## The work function and density of states near the Fermi level of films that contain tungsten

For 9 films that contain tungsten, the work function and density of states near the Fermi level were calculated with PBEsol using CP2K 2026.2, and the results are gathered in the following table.

| crystal | crystal structure | film | work function (eV) | DOS within 0.2 eV of the Fermi level (states/eV per atom) |
|---|---|---|---|---|
| NbWO4(100) | – | 10 Å, O at the surface | 4.8 | 0.452 |
| TaW2Mo(010) | Cmm2 | 4.5 Å | 4.8 | 1.020 |
| NbW2Mo2(010) | Fmmm | 9.0 Å | 4.7 | 0.761 |
| Nb3W3Se2O10(100) | – | 10 Å, Se at the surface | 4.6 | 0.508 |
| Ti2WO5(001) | – | 10 Å, W at the surface | 4.6 | 0.489 |
| WMoN2(100) | Pmm2 | 4.3 Å | 4.4 | 0.689 |
| NbW2(10-10) | P-3m1 | 11.7 Å | 4.3 | 0.632 |
| ZrWC2(11-20) | P-6m2 | 4.6 Å | 3.9 | 0.713 |
| HfWC(11-20) | P3m1 | 7.7 Å | 3.5 | 0.689 |

Averaging the work function separately gives 4.7 eV for the 3 crystals that contain oxygen and 4.3 eV for the rest of the table. The work function offers little guidance as to the density of states near the Fermi level here, since the two show no clear connection across the table.